Films with (100) faces: calculated work function, density of states near the Fermi level, surface energy and mean nearest-neighbour distance

We calculated the work function, density of states near the Fermi level, surface energy and mean nearest-neighbour distance of 10 films with (100) faces with PBE, using Quantum ESPRESSO 7.5, and the results are collected in the following table.

| crystal | crystal structure | film | work function (eV) | DOS within 0.2 eV of the Fermi level (states/eV per atom) | surface energy (J/m²) | mean nearest-neighbour distance (Å) |
|---|---|---|---|---|---|---|
| TiAl4(100) | C2/m | 10.9 Å | 4.43 | 0.5 | 1.4 | 2.7263 |
| SrPd2As2(100) | I4/mmm | 8.9 Å | 3.94 | 0.4 | 0.7 | 2.6416 |
| WSi2(100) | I4/mmm | 9.7 Å | 4.91 | 0.5 | 2.7 | 2.5741 |
| Al2CuAg(100) | Imm2 | 5.8 Å | 4.09 | 0.3 | 0.9 | 2.5295 |
| V2CoRuSi2(100) | Pmn2_1 | 5.5 Å | 4.69 | 1.1 | 2.6 | 2.3228 |
| Sr2CuO3(100) | Immm | 3.6 Å | 1.64 | 0.4 | 0.8 | 2.0833 |
| VWN2(100) | Imm2 | 7.1 Å | 4.49 | 0.5 | 2.6 | 2.0531 |
| Ti4O5(100) | I4/m | 13.3 Å | 2.62 | 0.5 | 1.2 | 2.0129 |
| NiPdB(100) | Pmn2_1 | 6.1 Å | 4.88 | 0.6 | 2.0 | 1.9834 |
| TiNbO4(100) | I-4m2 | 3.9 Å | 3.97 | 0.4 | 0.5 | 1.8835 |

- Crystals with a higher surface energy tend to have a larger work function as well.
- An exception is Sr2CuO3(100): its surface energy (0.8 J/m²) is higher than that of TiNbO4(100) (0.5 J/m²), yet its work function (1.64 eV) is smaller than that of TiNbO4(100) (3.97 eV).
- Among the crystals considered, WSi2(100) has the largest work function (4.91 eV) and Sr2CuO3(100) the smallest (1.64 eV).
- Averaged over the 3 crystals that contain oxygen, the work function is 2.74 eV, and over the others 4.49 eV.